### Hafnium interstitials: maximum shift of a host atom and defect formation energy

Each row gives the calculated maximum shift of a host atom and defect formation energy of one of 7 hafnium interstitials (SevenNet-0, SevenNet).

\begin{tabular}{lrrrr}
\hline
crystal & crystal structure & defect & max. shift of a host atom (Å) & defect formation energy (eV) \\
\hline
CaHfO2F2 & R3m & Hf interstitial, cell of 25 atoms & 0.7 & 6.927 \\
Hf3N2 & R-3m & Hf interstitial, cell of 36 atoms & 0.4 & 6.879 \\
HfO2 & P4\_2/nmc & Hf interstitial, +2.25\% biaxial strain in the (001) plane, cell of 25 atoms & 0.4 & 5.110 \\
HfWN & P31m & Hf interstitial, cell of 28 atoms & 1.9 & 4.349 \\
ZrHfO4 & I4\_1/a & Hf interstitial, cell of 25 atoms & 0.5 & 4.208 \\
MgHfTa2O8 & C2 & Hf interstitial, cell of 25 atoms & 0.4 & 3.071 \\
Sc4ZrHfO10 & Amm2 & Hf interstitial, cell of 33 atoms & 0.8 & 2.275 \\
\hline
\end{tabular}

No clear link between maximum shift of a host atom and defect formation energy appears in these values.